Crystals that contain cobalt: formation energy, longitudinal speed of sound, elastic constant C11 and bulk modulus

This table gives 13 crystals that contain cobalt with their formation energy, longitudinal speed of sound, elastic constant C11 and bulk modulus, calculated in SIESTA with PBE.

```
crystal                formation energy (eV/atom)  longitudinal speed of sound (km/s)  C11 (GPa)  bulk modulus (GPa)
TiCo2Hg (Heusler)                           -0.12                                 4.6      217.1              169.43
ZnAlCo (half-Heusler)                       -0.02                                 5.2      163.3              114.66
Al3Co (Cu3Au type)                          -0.21                                 7.1      205.4              131.19
AlCo (CsCl type)                            -0.57                                 7.3      272.9              178.53
CoPtSi (half-Heusler)                       -0.45                                 5.1      337.6              199.40
CdCoO2 (P-4m2)                              -0.89                                 4.7      165.9              114.38
CoRu2W (P4/mmm)                             -0.01                                 6.2      456.5              306.66
Co2P (antifluorite)                         -0.51                                 7.2      423.0              228.35
NbAlCoRu (P4mm)                             -0.42                                 6.1      268.7              199.86
NbCoRu2 (P4/mmm)                            -0.13                                 6.3      357.5              258.70
CoSi2 (fluorite)                            -0.43                                 7.3      235.7              174.93
In3CoCu (P3m1)                               0.07                                 4.2      134.0               86.36
FeCo (CsCl type)                            -0.09                                 6.4      276.3              201.98
```

The highest elastic constant C11 belongs to CoRu2W (456.5 GPa), the lowest elastic constant C11 to In3CoCu (134.0 GPa). On the whole, elastic constant C11 follows bulk modulus: the higher the bulk modulus, the higher the elastic constant C11, with exceptions. ZnAlCo and CdCoO2 go against this: ZnAlCo has the higher bulk modulus (114.66 GPa against 114.38 GPa) but the lower elastic constant C11 (163.3 GPa against 165.9 GPa). The 3 crystals that contain ruthenium have a mean elastic constant C11 of 360.9 GPa, the rest 243.1 GPa.